For 8 films with (0001) faces, the net spin moment per atom and density of states near the Fermi level were calculated with WC. The program used was FLEUR MaX-R8.1. The table below shows the results. Before these calculations, the structures had been relaxed with PBE, which is a different method.

```
crystal         crystal structure                     film  net moment per atom (μB)  DOS within 0.2 eV of the Fermi level (states/eV per atom)
Fe2Ni2W(0001)                   –    8 Å, W at the surface                     0.782                                                       1.11
CoCu2(0001)                 P-3m1                    6.3 Å                     0.531                                                       1.13
Cr2CN(0001)                 P-3m1                    8.1 Å                     0.000                                                       0.69
Fe3Ni2(0001)                    –   8 Å, Fe at the surface                     1.975                                                       1.35
Fe2Ni2Ru(0001)                  –   8 Å, Ru at the surface                     1.746                                                       1.19
Co(0001)                      hcp                   14.1 Å                     1.616                                                       0.91
Al3Fe2(0001)                    –  12 Å, Fe at the surface                     1.002                                                       1.13
TiAg2(0001)                     –  14 Å, Ti at the surface                     0.296                                                       0.89
```

As a rule of thumb for this table, the larger the net spin moment per atom, the higher the density of states near the Fermi level. Not every pair of crystals follows it. Compare Co(0001) and CoCu2(0001). Co(0001) has the larger net spin moment per atom, 1.616 μB against 0.531 μB. Its density of states near the Fermi level, however, is lower: 0.91 states/eV per atom against 1.13 states/eV per atom. The mean net spin moment per atom is 1.501 μB for the 3 crystals that contain nickel and 0.689 μB for the crystals that do not. Fe3Ni2(0001) has the largest net spin moment per atom, 1.975 μB. Cr2CN(0001) has the smallest, 0.000 μB.